Results for crystals that contain boron: minimum direct gaps

Here we have 9 crystals that contain boron. Their minimum direct gaps were computed with PBEsol, using PySCF. The structures used here had already been relaxed with r2SCAN. The formula alone gives the mean atomic mass, so that column does not depend on the calculations.

```
crystal   structure  minimum direct gap (eV)  mean atomic mass (u)
AlBN2          P3m1                    4.497                  16.5
B3P2N          P3m1                    1.087                  18.1
ScBN2          P3m1                    1.935                  20.9
GaB2PN2        P3m1                    1.191                  25.1
B3AsP2         P3m1                    2.589                  28.2
InB2PN2        P3m1                    0.339                  32.6
Al2BAsP2      I-4m2                    0.733                  33.6
InBN2         P-4m2                    0.783                  38.4
B3Sb2As        P3m1                    1.032                  58.5
```

- At one end of the minimum direct gap range we find AlBN2 with 4.497 eV, and at the other end InB2PN2 with 0.339 eV.
- For most of these crystals, a larger minimum direct gap goes along with a lower mean atomic mass.
- The tendency does not hold for B3AsP2 compared with B3P2N. Although the minimum direct gap of B3AsP2 is larger, at 2.589 eV against 1.087 eV, its mean atomic mass of 28.2 u is higher than the 18.1 u of B3P2N.